## Volume per atom and formation energy of crystals of space group P2

The following table collects volume per atom and formation energy for 9 crystals of space group P2. These are calculated values, obtained with PET-OMAD-S using UPET. We should keep in mind that the mean atomic mass is taken from the formula. It is not a calculated result. It should be kept in mind that these calculations say nothing about whether every crystal here can be made. Some are known only as calculated structures.

```
crystal     mean atomic mass (u)  volume per atom (Å³)  formation energy (eV/atom)
TiNbMoSi6                     45                13.785                      −0.631
Ti3WSi5Ge3                    57                14.249                      −0.509
ZrTaNbSi6                     59                14.926                      −0.621
HfTiWSi6                      64                14.239                      −0.546
Zr3WSi5Ge3                    68                15.929                      −0.515
Ta3Mo3CN5                     76                10.318                      −0.891
Hf3WSi5Ge3                    90                15.661                      −0.463
Ge7SnSb4                      93                22.282                       0.165
Sn2Sb                        120                27.290                       0.010
```

Among the crystals in the table, Sn2Sb has the largest volume per atom (27.290 Å³), and Ta3Mo3CN5 has the smallest volume per atom (10.318 Å³). Crystals with a higher formation energy tend to have a larger volume per atom as well.

An exception is Ti3WSi5Ge3. Its formation energy (−0.509 eV/atom) is higher than that of ZrTaNbSi6 (−0.621 eV/atom), while its volume per atom (14.249 Å³) is smaller than that of ZrTaNbSi6 (14.926 Å³). Among the crystals, 6 contain silicon. Their mean volume per atom is 14.798 Å³, against 19.963 Å³ for the other crystals. If we replace one element by the one below it in the periodic table, as in Ti3WSi5Ge3 14.249 Å³, Zr3WSi5Ge3 15.929 Å³, Hf3WSi5Ge3 15.661 Å³, the volume per atom does not change in one direction only.